Crystals that contain germanium and their mean nearest-neighbour distance and formation energy

Using MACE at the MACE-MPA-0 level, we obtain the mean nearest-neighbour distance and formation energy for 9 crystals that contain germanium. The table below summarizes them. The calculations do not produce the mean atomic mass. We obtain it from the formula.

```json
[
  {"crystal": "Si3GeO8 (R3m)", "mean atomic mass (u)": 23.7, "mean nearest-neighbour distance (Å)": 1.624, "formation energy (eV/atom)": -2.640},
  {"crystal": "LuPdGe (P6_3mc)", "mean atomic mass (u)": 118.0, "mean nearest-neighbour distance (Å)": 2.690, "formation energy (eV/atom)": -0.958},
  {"crystal": "Si6GeC (Cm)", "mean atomic mass (u)": 31.6, "mean nearest-neighbour distance (Å)": 2.159, "formation energy (eV/atom)": 0.186},
  {"crystal": "Fe2SiGe (Pmn2_1)", "mean atomic mass (u)": 53.1, "mean nearest-neighbour distance (Å)": 2.326, "formation energy (eV/atom)": -0.208},
  {"crystal": "Pt5IrSiGe2 (Pm)", "mean atomic mass (u)": 149.0, "mean nearest-neighbour distance (Å)": 2.458, "formation energy (eV/atom)": -0.390},
  {"crystal": "Mn3Ge (Cu3Au type)", "mean atomic mass (u)": 59.4, "mean nearest-neighbour distance (Å)": 2.590, "formation energy (eV/atom)": -0.101},
  {"crystal": "V2Ni6Si3Ge (P3m1)", "mean atomic mass (u)": 50.9, "mean nearest-neighbour distance (Å)": 2.399, "formation energy (eV/atom)": -0.378},
  {"crystal": "CaGe2 (P6_3mc)", "mean atomic mass (u)": 61.8, "mean nearest-neighbour distance (Å)": 2.712, "formation energy (eV/atom)": -0.476},
  {"crystal": "HfSi2Ge4SnO16 (C2/m)", "mean atomic mass (u)": 37.5, "mean nearest-neighbour distance (Å)": 1.882, "formation energy (eV/atom)": -2.205}
]
```

Among these crystals, Si6GeC has the highest formation energy, 0.186 eV/atom, and Si3GeO8 the lowest, −2.640 eV/atom. Knowing the mean nearest-neighbour distance of a crystal in this table tells little about its formation energy.